# Volume per atom and maximum zone-centre phonon frequency without LO shift of crystals that contain lithium

Calculations with r2SCAN+rVV10, carried out in the unnamed plane-wave code, yielded the volume per atom and maximum zone-centre phonon frequency without LO shift of the 12 crystals that contain lithium shown in the table.

| crystal | volume per atom (Å³) | max. phonon at Γ, no LO shift (cm⁻¹) |
|---|---|---|
| LiH3CO3 (Pna2_1) | 9.16 | 3485 |
| Li2ZrWO6 (P4/m) | 11.57 | 894 |
| Li2NbBiO6 (R-3) | 11.07 | 779 |
| Li2SnN2 (P-3m1) | 9.91 | 596 |
| Li3Pd (Cu3Au type) | 14.37 | 437 |
| Li2MnCoP2 (P-4m2) | 13.15 | 433 |
| Li5BrCl4 (I4/mmm) | 17.20 | 376 |
| Li2ReCl6 (R-3) | 21.11 | 353 |
| LiMg2P2 (I4/mmm) | 19.65 | 352 |
| LiAg (CsCl type) | 15.11 | 336 |
| LiBiBr2Cl2 (Cmmm) | 28.29 | 269 |
| LiCd2P2 (I4/mmm) | 20.73 | 242 |

Among the crystals listed, LiBiBr2Cl2 has the largest volume per atom, at 28.29 Å³, and LiH3CO3 the smallest, at 9.16 Å³. As a rule, crystals whose volume per atom is larger have a lower maximum zone-centre phonon frequency without LO shift. The tendency is not followed by Li2ZrWO6 and Li2SnN2. Although the volume per atom of Li2ZrWO6 is larger (11.57 Å³ against 9.91 Å³), its maximum zone-centre phonon frequency without LO shift is higher than that of Li2SnN2 (894 cm⁻¹ against 596 cm⁻¹). A similar exception is presented by Li2ReCl6 in comparison with LiAg. Although a larger volume per atom is computed for Li2ReCl6 (21.11 Å³, against 15.11 Å³ for LiAg), a maximum zone-centre phonon frequency without LO shift of 353 cm⁻¹ is obtained, which is higher than the value of 336 cm⁻¹ for LiAg. A mean volume per atom of 22.20 Å³ is found for the 3 crystals that contain chlorine. The others average 13.86 Å³.